**Films with (0001) faces that contain nickel compared by maximum atomic spin moment and surface energy**

This table gathers the maximum atomic spin moment and surface energy of 11 films with (0001) faces that contain nickel, all computed at the PBEsol level with Quantum ESPRESSO 7.5.

<table>
<tr><th>crystal</th><th>crystal structure</th><th>film</th><th>max. spin moment of an atom (μB)</th><th>surface energy (J/m²)</th></tr>
<tr><td>Al2Ni9Ge(0001)</td><td>P-3m1</td><td>18.3 Å</td><td>0.00</td><td>2.3</td></tr>
<tr><td>MgNi4S6(0001)</td><td>R-3</td><td>5.3 Å</td><td>0.48</td><td>1.0</td></tr>
<tr><td>Ni(0001)</td><td>hcp</td><td>12.1 Å</td><td>0.72</td><td>2.2</td></tr>
<tr><td>NiPt2(0001)</td><td>CdI2 type</td><td>19.4 Å</td><td>0.96</td><td>1.4</td></tr>
<tr><td>TiNiO3(0001)</td><td>R-3</td><td>13.6 Å</td><td>1.41</td><td>1.5</td></tr>
<tr><td>CoNi2(0001)</td><td>P-3m1</td><td>12.0 Å</td><td>1.80</td><td>2.2</td></tr>
<tr><td>Co2Ni(0001)</td><td>CdI2 type</td><td>18.0 Å</td><td>1.82</td><td>2.7</td></tr>
<tr><td>CoNi3(0001)</td><td>P6_3/mmc</td><td>6.0 Å</td><td>1.95</td><td>2.3</td></tr>
<tr><td>Fe2Ni(0001)</td><td>CdI2 type</td><td>12.1 Å</td><td>2.96</td><td>2.6</td></tr>
<tr><td>Fe3Ni2(0001)</td><td>R-3m</td><td>8.1 Å</td><td>3.00</td><td>2.6</td></tr>
<tr><td>MnFe2Ni9(0001)</td><td>P-3m1</td><td>18.2 Å</td><td>3.07</td><td>2.4</td></tr>
</table>

As a rule, though not without exceptions, the surface energy rises with the maximum atomic spin moment. The trend fails for TiNiO3(0001) against Al2Ni9Ge(0001): TiNiO3(0001) leads in maximum atomic spin moment (1.41 μB against 0.00 μB), but its surface energy is lower (1.5 J/m² against 2.3 J/m²). MnFe2Ni9(0001) and Co2Ni(0001) form another exception: MnFe2Ni9(0001) has the larger maximum atomic spin moment (3.07 μB against 1.82 μB), yet its surface energy of 2.4 J/m² is lower than the 2.7 J/m² of Co2Ni(0001). The maximum atomic spin moment ranges from 0.00 μB for Al2Ni9Ge(0001) to 3.07 μB for MnFe2Ni9(0001). Separating out the 3 crystals that contain iron gives an average maximum atomic spin moment of 3.01 μB for this group and 1.14 μB for all others.